# Computed band gap and formation energy for crystals of space group Imm2

This entry records the band gap and formation energy of 8 crystals of space group Imm2. The values came from PBEsol calculations run in Quantum ESPRESSO 7.5. Mean atomic masses were taken from the formulas, not from the calculations.

```json
[
  {"crystal": "Si3GeC2", "band gap (eV)": 0.000, "mean atomic mass (u)": 30.2, "formation energy (eV/atom)": 0.0890},
  {"crystal": "Si9Ge5", "band gap (eV)": 0.226, "mean atomic mass (u)": 44.0, "formation energy (eV/atom)": 0.0104},
  {"crystal": "CrW2MoO12", "band gap (eV)": 0.308, "mean atomic mass (u)": 44.2, "formation energy (eV/atom)": -1.9391},
  {"crystal": "Si3Ge2", "band gap (eV)": 0.302, "mean atomic mass (u)": 45.9, "formation energy (eV/atom)": 0.0125},
  {"crystal": "Al5As4P", "band gap (eV)": 1.296, "mean atomic mass (u)": 46.6, "formation energy (eV/atom)": -0.4619},
  {"crystal": "NbSi2Ge2C", "band gap (eV)": 0.000, "mean atomic mass (u)": 51.1, "formation energy (eV/atom)": 0.2454},
  {"crystal": "Ni3Pd", "band gap (eV)": 0.000, "mean atomic mass (u)": 70.6, "formation energy (eV/atom)": 0.0838},
  {"crystal": "ZrHfW2Mo2", "band gap (eV)": 0.000, "mean atomic mass (u)": 138.2, "formation energy (eV/atom)": -0.1467}
]
```

Crystals with a higher formation energy mostly had a smaller band gap. One case ran the other way: Si3Ge2, with the higher formation energy (0.0125 eV/atom against -0.1467 eV/atom for ZrHfW2Mo2), had a band gap of 0.302 eV, larger than the 0.000 eV of ZrHfW2Mo2.